Band gaps of crystals that contain tin

The table lists the band gaps of 6 crystals that contain tin, calculated with LDA in VASP 6.6.1. The crystal structures had been relaxed with PBEsol before these calculations. Mean atomic masses are given for reference. They follow from the chemical formulas and are not results of the calculations.

```
crystal     structure  band gap (eV)  mean atomic mass (u)
GeSnO4           Cmmm           1.00                 42.56
ZrSn2Pb3O9       Pmm2           1.79                 72.95
SiGeSn          P-3m1           0.00                 73.14
Ge2SnSe3           Cm           0.23                 83.48
GeSn             R-3m           0.00                 95.67
GeSn5            P3m1           0.00                111.03
```

There is a tendency for the band gap to be smaller where the mean atomic mass is higher. ZrSn2Pb3O9 and GeSnO4 go against this tendency. The mean atomic mass of ZrSn2Pb3O9 is higher (72.95 u against 42.56 u), while its band gap is larger: 1.79 eV against 1.00 eV. A similar mean atomic mass does not guarantee a similar band gap. ZrSn2Pb3O9 (72.95 u) and SiGeSn (73.14 u) are close in mean atomic mass, yet their band gap is 1.79 eV and 0.00 eV.

The band gaps given here come from LDA, which usually gives smaller values than measurement.